Calculated values: shear modulus and Poisson's ratio of crystals that contain aluminium

The table below lists shear modulus and Poisson's ratio for 13 crystals that contain aluminium, calculated with PBEsol in VASP 6.6.1.

| crystal | shear modulus (GPa) | Poisson's ratio |
|---|---|---|
| Sc4AlN5 (C2/m) | 158 | 0.206 |
| ZrNb3Al2C2 (P3m1) | 115 | 0.226 |
| Al2RhIr (P4/mmm) | 105 | 0.302 |
| AlNi (Pmmn) | 70 | 0.315 |
| AlGaPN (Pmc2_1) | 66 | 0.274 |
| ScAlCu2O4 (C2/m) | 59 | 0.337 |
| Al3AsP2 (P3m1) | 44 | 0.274 |
| Al2Cu (I4/mcm) | 43 | 0.324 |
| Al2GaIn3As3P3 (Cm) | 36 | 0.279 |
| AlIn5P6 (Pmm2) | 34 | 0.289 |
| AlIn5As2P4 (Pmm2) | 32 | 0.288 |
| Al3Sb2As (I-4m2) | 31 | 0.274 |
| AlIn5As6 (Pmm2) | 28 | 0.293 |

I see no consistent connection between shear modulus and Poisson's ratio in these data. Mean shear modulus: 34 GPa for the 5 crystals that contain arsenic, 81 GPa for the remaining ones. The highest shear modulus in the table belongs to Sc4AlN5 (158 GPa), the lowest to AlIn5As6 (28 GPa). Caveat: the calculations say nothing about synthesis. Some of these crystals exist only on paper.